### Calculated densities of states near the Fermi level of crystals of two elements

This table holds calculated densities of states near the Fermi level for 13 crystals of two elements. The calculations used PW91 as implemented in GPAW. The structures used here were first relaxed with PBE. The column of mean atomic mass comes from the chemical formula alone.

| crystal | structure | DOS within 0.2 eV of the Fermi level (states/eV per atom) | mean atomic mass (u) |
|---|---|---|---|
| Al3Cu5 | P-6m2 | 0.249 | 49.83 |
| CdAu3 | Cu3Au type | 0.317 | 175.83 |
| WAs2 | C2/m | 0.413 | 111.23 |
| CuAs2 | Pnnm | 0.429 | 71.13 |
| InAg4 | Ccce | 0.279 | 109.26 |
| Cu3Sb | Pmmn | 0.308 | 78.10 |
| InCu2 | P6_3/mmc | 0.200 | 80.64 |
| WO2 | rutile | 0.262 | 71.95 |
| NbN | WC type | 0.115 | 53.46 |
| TiAl2 | Cmmm | 0.443 | 33.94 |
| InAg2 | P6_3/mmc | 0.260 | 110.19 |
| TiGe2 | Fddd | 0.373 | 64.38 |
| In2Au | R3m | 0.441 | 142.20 |

NbN sits at the bottom in density of states near the Fermi level with 0.115 states/eV per atom. TiAl2 sits at the top with 0.443 states/eV per atom. Sorting by the mean atomic mass gives no recognizable order in the density of states near the Fermi level. Similar mean atomic mass, different density of states near the Fermi level: WAs2 with 111.23 u and 0.413 states/eV per atom, InAg4 with 109.26 u and 0.279 states/eV per atom.